## Crystals of two elements: minimum direct gaps

The table holds calculated minimum direct gaps. It covers 12 crystals of two elements. The method is RPBE, and the program is ABINIT. Before these calculations, all structures had been relaxed with PBE. The mean atomic mass is derived from the formula, not from the calculations.

| crystal | structure | minimum direct gap (eV) | mean atomic mass (u) |
|---|---|---|---|
| SiO2 | Pna2_1 | 5.84 | 20.03 |
| SiO2 | P3_221 | 6.23 | 20.03 |
| SiC | P3m1 | 2.89 | 20.05 |
| SiO2 | C2/c | 5.67 | 20.03 |
| SnO2 | Pna2_1 | 2.27 | 50.24 |
| SiO2 | P6_222 | 6.01 | 20.03 |
| SnO2 | C2/c | 1.15 | 50.24 |
| SiGe3 | P-4m2 | 0.49 | 61.49 |
| SiC | Imm2 | 1.70 | 20.05 |
| ZrO2 | fluorite | 3.82 | 41.07 |
| SiO2 | P4_12_12 | 5.73 | 20.03 |
| SiO2 | C222_1 | 5.74 | 20.03 |

The minimum direct gap ranges from 0.49 eV for SiGe3 to 6.23 eV for SiO2 (P3_221). The minimum direct gaps mostly run against the mean atomic masses. A crystal with a higher mean atomic mass usually has a smaller minimum direct gap. ZrO2 and SiC (Imm2) are one exception to this. The mean atomic mass of ZrO2 is higher (41.07 u against 20.05 u). Its minimum direct gap is larger (3.82 eV against 1.70 eV). Compare SiC (P3m1) with SiO2 (C222_1). Their mean atomic masses nearly match, at 20.05 u and 20.03 u. Their minimum direct gaps do not, at 2.89 eV and 5.74 eV.